Computed mean nearest-neighbour distances for a set of crystals of four elements

We calculate the mean nearest-neighbour distances of 18 crystals of four elements with PBE+D3(BJ), using GPAW 26.7.0, and collect the results in the table below. The formula alone fixes the mean atomic mass, so this column does not come from the calculations.

| crystal | structure | mean nearest-neighbour distance (Å) | mean atomic mass (u) |
|---|---|---|---|
| InCuH2O2 | P-4m2 | 1.458 | 35.4 |
| Li2PbPN | P4/mmm | 2.235 | 53.2 |
| GaCuSeS | P-6m2 | 2.334 | 61.1 |
| ReMo2SeS5 | P3m1 | 2.411 | 68.6 |
| W2MoSeS5 | Cm | 2.417 | 78.1 |
| Ti2Mo2SeS7 | P3m1 | 2.419 | 49.3 |
| WMoSe2S2 | Pm | 2.443 | 83.6 |
| GaInSeS | Cm | 2.459 | 73.9 |
| TiReSe2S2 | P-6m2 | 2.466 | 76.0 |
| BaCdCl2F2 | R-3m | 2.478 | 59.8 |
| ScNbP2Cl2 | Pm | 2.480 | 45.1 |
| TiSnSe2S2 | Pm | 2.507 | 64.8 |
| Pt2TeSe2S | P3m1 | 2.534 | 118.0 |
| Hf2VSe3S3 | P3m1 | 2.541 | 82.3 |
| Nb2W2TeSe7 | P3m1 | 2.578 | 102.8 |
| TaW3Te3Se5 | Pm | 2.589 | 125.8 |
| TaSnSe2S2 | P-6m2 | 2.604 | 87.0 |
| GaTlTeSe | P3m1 | 2.663 | 120.2 |

You can see a tendency for the mean atomic mass to be higher where the mean nearest-neighbour distance is larger. ScNbP2Cl2 does not fit this tendency: its mean nearest-neighbour distance is larger than that of ReMo2SeS5 (2.480 Å against 2.411 Å), yet its mean atomic mass is lower, 45.1 u against 68.6 u. GaTlTeSe has the largest mean nearest-neighbour distance in the table, 2.663 Å, and InCuH2O2 has the smallest, 1.458 Å.